# The maximum gap near the Fermi level, outward shift of the neighbours and maximum shift of a host atom of point defects in crystals that contain silicon

Using PBEsol in VASP, we calculated the maximum gap near the Fermi level, outward shift of the neighbours and maximum shift of a host atom of 8 point defects in crystals that contain silicon, and the results are collected in the table below.

```
crystal    crystal structure                                     defect  max. gap near the Fermi level (eV)  mean outward shift of neighbours (Å)  max. shift of a host atom (Å)
ZrSiC2                   R3m        Si-on-Zr antisite, cell of 28 atoms                                 1.2                                 -0.19                           0.25
SiGe3O8                   C2  O vacancy (site 4 of 4), cell of 23 atoms                                 3.9                                 -0.29                           0.53
Cs2SiAs2                Ibam               Cs vacancy, cell of 29 atoms                                 1.1                                 -0.06                           0.32
CaSiO3                   P-1  O vacancy (site 4 of 9), cell of 29 atoms                                 3.2                                 -0.14                           0.16
SiGeSn2O8                 C2        Ge-on-Sn antisite, cell of 24 atoms                                 2.8                                 -0.20                           0.22
TiSiO4                 F-43m                O vacancy, cell of 23 atoms                                 2.5                                 -0.23                           0.30
SiO2                      C2  O vacancy (site 4 of 5), cell of 35 atoms                                 4.7                                 -0.28                           0.32
MgSiN2                Pna2_1        Si-on-Mg antisite, cell of 32 atoms                                 2.1                                  0.09                           0.77
```

The outward shift of the neighbours and the maximum gap near the Fermi level pull in opposite directions for most of these crystals, a larger outward shift of the neighbours generally coming with a smaller maximum gap near the Fermi level. The trend is not without exceptions. The outward shift of the neighbours of the O vacancy in CaSiO3 is larger than that of the O vacancy in TiSiO4, -0.14 Å compared with -0.23 Å, but the maximum gap near the Fermi level of the O vacancy in CaSiO3 is larger: 3.2 eV against 2.5 eV. For maximum gap near the Fermi level, the O vacancy in SiO2 sits at the upper end of the table with 4.7 eV and the Cs vacancy in Cs2SiAs2 at the lower end with 1.1 eV.